# Films with (111) faces: work function and density of states near the Fermi level

Each row is one of 9 films with (111) faces, and the columns give its work function and density of states near the Fermi level as calculated with PBEsol using GPAW 26.7.0.

| crystal | crystal structure | film | work function (eV) | DOS within 0.2 eV of the Fermi level (states/eV per atom) |
|---|---|---|---|---|
| ZnPt3(111) | – | 9 Å, Zn at the surface | 5.311 | 0.97 |
| Au(111) | fcc | 18.8 Å | 5.268 | 0.30 |
| W(111) | Pm-3n | 4.0 Å | 4.622 | 1.49 |
| Ag(111) | fcc | 7.0 Å | 4.551 | 0.30 |
| AlAg(111) | – | 10 Å, Al at the surface | 4.344 | 0.40 |
| LiCd(111) | Fd-3m | 7.6 Å | 4.132 | 0.41 |
| Sc3Al(111) | Cu3Au type | 10.1 Å | 3.792 | 1.54 |
| LaPd3(111) | Cu3Au type | 9.6 Å | 3.637 | 0.34 |
| TiTa6(111) | – | 13 Å, Ti at the surface | 3.438 | 1.42 |

Knowing the density of states near the Fermi level of a crystal here tells you little about its work function. ZnPt3(111) has the largest work function, 5.311 eV, and TiTa6(111) the smallest, 3.438 eV.